Table below has 18 crystals that contain silicon. Columns: volume per atom, density and formation energy. All values calculated with PBE in CP2K.

```
crystal             volume per atom (Å³)  density (g/cm³)  formation energy (eV/atom)
Si4Ge2PbC3 (I-4m2)                 16.16              5.1                        0.55
Si5Ge2C5 (Pmm2)                    12.51              3.8                        0.46
Zr2Si3Ge4C (R3m)                   18.35              5.2                        0.22
Zr2Si3Ge5 (R3m)                    24.60              4.3                        0.17
SiGe8Sn (Cm)                       24.77              4.9                        0.03
NiSi2 (I4/mmm)                     12.85              4.9                        0.03
CoPd3Si8 (Pmmm)                    15.40              5.4                       -0.24
Ir4SiGe3 (Cm)                      16.35             12.9                       -0.24
CoRu3Si8 (Pm-3m)                   14.69              5.5                       -0.27
TaSiGe (Fdd2)                      15.63             10.0                       -0.28
Ru2W3Si10 (C2/m)                   13.50              8.5                       -0.30
CoNi2Si6 (I4/mmm)                  13.13              4.8                       -0.38
Co3PdSi4 (R3)                      11.73              7.0                       -0.40
Ni3PdSi3Ge (Pm)                    13.45              6.8                       -0.41
ZrTaSi2Ge2 (P2)                    16.50              7.9                       -0.42
Ni2Ru2Si3Ge (Pm)                   13.37              7.4                       -0.47
PtRuSiGe (Pmc2_1)                  15.27             10.8                       -0.49
Ni4Pt2Si3 (Amm2)                   12.79             10.2                       -0.54
```

Trend: higher formation energy, lower density. It holds for most rows, not all. Compare Ir4SiGe3 and Ni3PdSi3Ge. Ir4SiGe3 has the higher formation energy, -0.24 eV/atom against -0.41 eV/atom. But its density is higher, 12.9 g/cm³ against 6.8 g/cm³.

A further exception is CoPd3Si8 versus CoNi2Si6. CoPd3Si8 has formation energy -0.24 eV/atom and density 5.4 g/cm³. CoNi2Si6 has formation energy -0.38 eV/atom and density 4.8 g/cm³. The higher formation energy goes with the higher density here too. Formation energy runs from -0.54 eV/atom for Ni4Pt2Si3 up to 0.55 eV/atom for Si4Ge2PbC3.

These calculations do not show whether all of these crystals can be made. Some exist only on paper.